Crystals of space group Immm: volume per atom and density

This table lists the volume per atom and density of 17 crystals of space group Immm. The values were calculated with PET-OMAD-S in UPET 0.3.1. The mean atomic mass is not a calculated result. It follows directly from the chemical formula.

| crystal | volume per atom (Å³) | mean atomic mass (u) | density (g/cm³) |
|---|---|---|---|
| Sn3Se2S | 25.39 | 91.02 | 5.95 |
| Sn3SeS2 | 24.50 | 83.20 | 5.64 |
| Sr2CdPt2 | 24.13 | 135.56 | 9.33 |
| Sc2TeS2 | 24.13 | 56.33 | 3.88 |
| Ca3Zn4Sb4 | 23.74 | 78.98 | 5.52 |
| InCd3 | 22.59 | 113.01 | 8.31 |
| GePb3O8 | 13.00 | 68.52 | 8.75 |
| Sn3PbO8 | 12.67 | 57.61 | 7.55 |
| Zr3HfO8 | 12.62 | 48.35 | 6.36 |
| Sc2InN3 | 11.61 | 41.13 | 5.88 |
| YGa2N3 | 11.18 | 45.06 | 6.69 |
| ZrHf2O6 | 10.65 | 60.47 | 9.42 |
| Sc2GaN3 | 10.62 | 33.61 | 5.25 |
| Sc2AlN3 | 10.27 | 26.49 | 4.28 |
| ZrTi2N3 | 10.18 | 38.16 | 6.22 |
| W3SiO8 | 10.13 | 58.97 | 9.66 |
| Sc3Al2N5 | 10.06 | 25.89 | 4.27 |

The table spans values of the volume per atom from 10.06 Å³ to 25.39 Å³. The top value is found for Sn3Se2S. The bottom value is found for Sc3Al2N5. When the mean atomic mass is higher, the volume per atom is usually larger too. Comparing W3SiO8 and Sc2InN3 shows an exception. The mean atomic mass is higher for W3SiO8 (58.97 u) than for Sc2InN3 (41.13 u). The volume per atom, however, is smaller for W3SiO8 (10.13 Å³) than for Sc2InN3 (11.61 Å³). One element changes down its group in the series Sc2AlN3 10.27 Å³, Sc2GaN3 10.62 Å³, Sc2InN3 11.61 Å³. Along this series, the volume per atom grows at each step. The mean volume per atom differs between two groups. It is 24.67 Å³ for the 3 crystals that contain sulfur. It is 13.82 Å³ for the others.